Density and mean nearest-neighbour distance in a set of crystals that contain cadmium

Below are the density and mean nearest-neighbour distance of 18 crystals that contain cadmium. We calculated them with PET-OMat-S, using UPET 0.3.1. The mean atomic mass is not a calculated result. It follows directly from the formula.

```
crystal	structure	density (g/cm³)	mean atomic mass (u)	mean nearest-neighbour distance (Å)
Mg3CdO4	Pm-3m	4.712	31	2.2229
Cd3NiS4	Amm2	4.620	66	2.4039
Al2Cd4AgIr	R3m	8.134	100	2.7474
Mg2CdS3	Cmc2_1	2.958	43	2.4818
MnCdTe2	Cm	5.141	106	2.7715
MgCdS2	P4/mmm	4.270	50	2.6923
ZnCdSeS	Cm	4.830	72	2.4484
Cd2TeSe	Pmc2_1	5.425	108	2.7384
Cd2AsI	P-6m2	6.261	107	2.9543
CdAu2Sn	F-43m	12.239	156	3.0200
TiCdN2	P3m1	6.313	47	2.1065
MgCd2HgSe2S2	Pm	5.085	84	2.5581
Rb2HfCdSe4	P-6m2	4.516	97	2.7803
Cd3Te2S	Cm	5.285	104	2.6941
Sc2GaInCd2O8	C2/m	5.579	45	2.1064
Mg4Cd4Te5Se3	Pm	4.523	89	2.7130
CaCd3F8	Pm-3m	5.287	44	2.3794
ZnCdSe2	Pmc2_1	5.235	84	2.5377
```

Of all the crystals here, CdAu2Sn has the largest mean nearest-neighbour distance: 3.0200 Å. At the other end sits Sc2GaInCd2O8, with 2.1064 Å. Here mean atomic mass and mean nearest-neighbour distance mostly rise together. A higher mean atomic mass usually comes with a larger mean nearest-neighbour distance. Cd2TeSe and Rb2HfCdSe4 break the pattern. With 108 u against 97 u, Cd2TeSe has the higher mean atomic mass. Its mean nearest-neighbour distance of 2.7384 Å is smaller than the 2.7803 Å of Rb2HfCdSe4. TiCdN2 and Mg2CdS3 also break the pattern. TiCdN2 has the higher mean atomic mass, at 47 u against 43 u. Yet its mean nearest-neighbour distance is smaller: 2.1065 Å against 2.4818 Å.